## Table of net spin moment per atom, mean nearest-neighbour distance, density of states near the Fermi level and surface energy: films that contain nickel

This table holds calculated net spin moment per atom, mean nearest-neighbour distance, density of states near the Fermi level and surface energy for 7 films that contain nickel. The method is LDA, and the program is VASP.

| crystal | crystal structure | film | net moment per atom (μB) | mean nearest-neighbour distance (Å) | DOS within 0.2 eV of the Fermi level (states/eV per atom) | surface energy (J/m²) |
|---|---|---|---|---|---|---|
| In2CoNi(110) | P4/mmm | 4.3 Å | 0.2 | 2.60 | 1.22 | 1.3 |
| MnAl2Ni(110) | P4/mmm | 5.9 Å | 0.6 | 2.42 | 0.71 | 2.2 |
| FeNi3(111) | Cu3Au type | 8.0 Å | 1.1 | 2.39 | 0.88 | 2.5 |
| Fe2Ni3(100) | C2/m | 7.1 Å | 1.4 | 2.37 | 1.13 | 3.0 |
| MnNi2Sb(110) | Heusler | 8.3 Å | 1.0 | 2.46 | 0.62 | 1.3 |
| FeCoNi(010) | Imm2 | 5.2 Å | 1.6 | 2.39 | 1.39 | 3.1 |
| NiPt(10-10) | R-3m | 5.4 Å | 0.5 | 2.47 | 1.85 | 2.5 |

The largest net spin moment per atom belongs to FeCoNi(010) (1.6 μB), the smallest to In2CoNi(110) (0.2 μB). As mean nearest-neighbour distance rises, net spin moment per atom mostly falls. Against this tendency, the mean nearest-neighbour distance of MnNi2Sb(110) exceeds that of MnAl2Ni(110) (2.46 Å against 2.42 Å), while its net spin moment per atom is larger: 1.0 μB against 0.6 μB. Mean net spin moment per atom: 1.4 μB for the 3 crystals that contain iron, 0.6 μB for the rest.